## Survey of films with (11-20) faces: electron affinity and band gap

For 10 films with (11-20) faces, the electron affinity and band gap were calculated with LDA, using VASP 6.6.1. The table collects the results. The geometries are those obtained by relaxing each crystal with PBEsol.

\begin{tabular}{lrrrr}
\hline
crystal & crystal structure & film & electron affinity (eV) & band gap (eV) \\
\hline
ZnGeN2(11-20) & R3m & 9.5 Å & 5.30 & 0.36 \\
CuH(11-20) & wurtzite & 8.5 Å & 4.08 & 0.72 \\
GeSn(11-20) & P3m1 & 6.5 Å, H-capped & 4.01 & 0.76 \\
TlSbPBr(11-20) & R3m & 4.0 Å & 3.87 & 1.03 \\
InBP2(11-20) & R3m & 3.6 Å & 4.42 & 1.14 \\
Pb2SeS(11-20) & P3m1 & 4.2 Å & 3.79 & 1.20 \\
Si(11-20) & P6\_3/mmc & 5.7 Å, H-capped & 3.30 & 2.04 \\
Zn2SeS(11-20) & P3m1 & 5.8 Å & 3.83 & 2.43 \\
LiAgCl2(11-20) & R3m & 4.0 Å & 3.36 & 3.25 \\
SrCdF4(11-20) & R-3m & 7.9 Å & 3.09 & 3.92 \\
\hline
\end{tabular}

In general, the electron affinity is smaller where the band gap is larger, though not in every case. The tendency does not hold for InBP2(11-20) and GeSn(11-20). The band gap of InBP2(11-20) is larger (1.14 eV against 0.76 eV), but its electron affinity is larger (4.42 eV against 4.01 eV).